# Distance to the site's neighbours, maximum gap near the Fermi level and change in volume per atom of point defects in crystals that contain antimony

The table lists distance to the site's neighbours, maximum gap near the Fermi level and change in volume per atom for 15 point defects in crystals that contain antimony. All values were calculated with rev-vdW-DF2 in VASP.

| crystal | crystal structure | defect | mean distance to neighbours (Å) | max. gap near the Fermi level (eV) | change in volume (%) |
|---|---|---|---|---|---|
| GeBi2Sb2Te7 | P3m1 | 14.3% P | 2.92 | 0.2 | -6.93 |
| Ge2Sb2Te5 | P-3m1 | Hg-doped, cell of 36 atoms | 3.11 | 0.3 | -1.34 |
| BiSb3Te5Se | R3m | Cd-doped, cell of 30 atoms | 3.06 | 0.3 | -1.31 |
| GeSb4Te7 | P-3m1 | Zn-doped, cell of 36 atoms | 3.14 | 0.3 | -0.97 |
| Sb4Se3S3 | Pm | 16.7% As | 2.75 | 0.5 | -0.62 |
| GeSb2Te4 | R3m | Sn-doped, cell of 28 atoms | 3.11 | 0.2 | -0.49 |
| GeBiSbS4 | R3m | Sn-doped, cell of 28 atoms | 2.85 | 0.2 | -0.37 |
| Sb2S3 | C2/m | Pb-doped, cell of 30 atoms | 2.77 | 0.7 | -0.24 |
| SbI3 | R-3 | Pb-doped, cell of 32 atoms | 3.18 | 2.0 | -0.11 |
| ScGe2SbTe5 | P3m1 | Zr-doped, cell of 36 atoms | 2.95 | 0.3 | -0.11 |
| BiSbTe2Se | R3m | Hf-doped, cell of 35 atoms | 2.82 | 0.4 | 0.10 |
| Sb2Te2S | R3m | 7.14% Bi, +1.2% biaxial strain in the (0001) plane | 3.17 | 0.4 | 0.33 |
| ScSnSbTe4 | R3m | I-doped, cell of 28 atoms | 3.27 | 0.4 | 0.76 |
| Sc2GeSb2Se7 | P-3m1 | 4.76% I | 3.21 | 0.6 | 1.36 |
| GeSb2S4 | R3m | 6.25% Cl, −0.8% biaxial strain in the (0001) plane | 2.78 | 0.3 | 4.76 |

The largest distance to the site's neighbours is found for I-doped ScSnSbTe4 (3.27 Å), the smallest for Sb4Se3S3 with 16.7% As (2.75 Å). The change in volume per atom and the distance to the site's neighbours vary independently of each other in this set, as far as can be seen. Averaged over the 5 crystals that contain sulfur, the distance to the site's neighbours is 2.86 Å. Over the remaining crystals it is 3.08 Å.